# Calculated maximum atomic spin moment and maximum gap near the Fermi level of point defects in crystals that contain zirconium

For 14 point defects in crystals that contain zirconium, maximum atomic spin moment and maximum gap near the Fermi level were calculated with PBE using GPAW 26.7.0. The results are given below.

```
crystal,crystal structure,defect,max. spin moment of an atom (μB),max. gap near the Fermi level (eV)
ZrHf2MoO8,Amm2,"O vacancy (site 4 of 6), cell of 23 atoms",2.41,1.42
Ba2ZrSnO6,P4/mmm,"V-doped, cell of 40 atoms",0.92,1.60
ZrHfSi2O8,I-4m2,"Si vacancy (site 2 of 2), cell of 35 atoms",0.50,3.74
Zr3HfO8,P-42m,"Zr vacancy (site 1 of 2), cell of 23 atoms",0.42,3.13
ZrGeSn2O8,I-4,"Sn vacancy (4-fold site), cell of 23 atoms",0.41,1.53
ZrP2H2O6,–,"P vacancy, sheet, cell of 32 atoms",0.31,2.45
ZrHfTi2O8,Pm,"P-doped, cell of 24 atoms",0.29,0.95
ZrCdSeC,P3m1,"Ta-doped, cell of 36 atoms",0.27,0.74
Zr3N2O3,Cmc2_1,25% C,0.22,1.76
ZrCdB2O6,R-3,"Ge-doped, cell of 40 atoms",0.21,1.97
Zr3Hf3N4O6,Cm,12.5% C,0.17,1.98
Zr2Co2SbP,R3m,"Zr-on-Sb antisite, cell of 24 atoms",0.12,0.36
ZrHf2TiO8,Pm,"Cl-doped, cell of 24 atoms",0.10,2.92
ZrHfO4,Pban,"Y-doped, cell of 24 atoms",0.05,4.18
```

Of all entries, Y-doped ZrHfO4 shows the largest maximum gap near the Fermi level (4.18 eV) and the Zr-on-Sb antisite in Zr2Co2SbP the smallest (0.36 eV). In this table, maximum atomic spin moment and maximum gap near the Fermi level appear unrelated. Of the crystals listed, 7 contain hafnium. Their mean maximum gap near the Fermi level is 2.62 eV, against 1.49 eV for the others.